### Table of band gap, refractive index and volume per atom across crystals of space group P31m

Using PBEsol in the unnamed code, we computed the band gap, refractive index and volume per atom of 8 crystals of space group P31m. The table summarizes what came out. Unlike the other columns, the mean atomic mass needs no calculation, since the formula alone determines it. Band gaps from PBEsol usually come out below the measured ones.

| crystal | band gap (eV) | long-wavelength refractive index | mean atomic mass (u) | volume per atom (Å³) |
|---|---|---|---|---|
| Sc6AsN5 | 1.74 | 2.8 | 34.56 | 15.443 |
| Mg5CdTe6 | 2.06 | 2.4 | 83.29 | 33.511 |
| AlIn2B3N6 | 1.97 | 2.5 | 31.09 | 9.610 |
| Al5InN6 | 3.01 | 2.2 | 27.81 | 11.176 |
| Mg3ZnCd2Se3S3 | 1.55 | 2.4 | 58.02 | 24.320 |
| Cs4Au6S5 | 2.19 | 2.1 | 124.92 | 32.213 |
| Sc3AlIn2N6 | 1.64 | 2.6 | 39.63 | 13.744 |
| Al5GaN6 | 3.70 | 2.2 | 24.06 | 10.614 |

The band gap spans a range from 1.55 eV for Mg3ZnCd2Se3S3 up to 3.70 eV for Al5GaN6. The table shows an inverse tendency between band gap and refractive index. A larger band gap mostly comes with a lower refractive index. When Sc6AsN5 and Mg3ZnCd2Se3S3 are compared, the tendency is reversed: Sc6AsN5 has the larger band gap, 1.74 eV against 1.55 eV, yet its refractive index is higher, 2.8 against 2.4. For the 4 crystals that contain aluminium, the mean band gap comes to 2.58 eV. For all others it comes to 1.89 eV.